# Maximum gap near the Fermi level and maximum atomic spin moment of magnesium vacancies in crystals that contain oxygen

This table records the calculated maximum gap near the Fermi level and maximum atomic spin moment for 6 magnesium vacancies in crystals that contain oxygen. All calculations were done with mBJ in VASP 6.6.1. Structural relaxation had been carried out earlier with r2SCAN, and the relaxed structures were used as given.

| crystal | crystal structure | defect | max. gap near the Fermi level (eV) | max. spin moment of an atom (μB) |
|---|---|---|---|---|
| Mg4HfTiO8 | P222_1 | Mg vacancy (site 2 of 3), cell of 27 atoms | 1.4 | 0.76 |
| MgZnO2 | R3m | Mg vacancy, cell of 27 atoms | 2.4 | 0.72 |
| MgO | wurtzite | Mg vacancy, cell of 35 atoms | 3.9 | 0.65 |
| Mg5ZnO6 | P31m | Mg vacancy (site 2 of 2), cell of 35 atoms | 3.6 | 0.49 |
| Mg2SiO4 | spinel | Mg vacancy, cell of 27 atoms | 5.6 | 0.38 |
| RbMgBO3 | P6_3/mmc | Mg vacancy, cell of 35 atoms | 6.5 | 0.17 |

A larger maximum gap near the Fermi level tended to go with a smaller maximum atomic spin moment in this set. The tendency did not hold for the Mg vacancy in MgO and the Mg vacancy in Mg5ZnO6. Although the maximum gap near the Fermi level of the Mg vacancy in MgO was larger (3.9 eV, compared with 3.6 eV), its maximum atomic spin moment came out larger (0.65 μB, compared with 0.49 μB).